### Table of crystals that contain indium: maximum atomic spin moment and formation energy

With PBE in VASP 6.6.1, the maximum atomic spin moment and formation energy were calculated for 13 crystals that contain indium. The results are listed in the table.

| crystal | structure | max. spin moment of an atom (μB) | formation energy (eV/atom) |
|---|---|---|---|
| Cr2InBiO6 | R3 | 2.8 | -1.562 |
| Hf3V2In4Ru2 | Pbam | 0.0 | -0.197 |
| Zr6In16Co6Rh | Fm-3m | 0.0 | -0.098 |
| InCuF4 | R-3m | 0.1 | -1.858 |
| LaIn2Ni9 | P4/mbm | 0.2 | -0.207 |
| V3Ga2In | Pbcm | 1.1 | 0.038 |
| Ce2InCoAg | Pmc2_1 | 0.1 | -0.295 |
| Li2InFeSe4 | I-4m2 | 3.3 | -0.615 |
| Mn2AlIn2 | Cmce | 2.9 | 0.034 |
| InNi3Sn | Pnma | 0.0 | -0.186 |
| NbV3In2B | Fd-3m | 0.0 | 0.244 |
| Mn21In2P6 | Fm-3m | 3.2 | -0.183 |
| Ba4In13Ni9 | P-6m2 | 0.0 | -0.219 |

The formation energy ranges from -1.858 eV/atom for InCuF4 to 0.244 eV/atom for NbV3In2B. In this table, no clear relation is seen between formation energy and maximum atomic spin moment.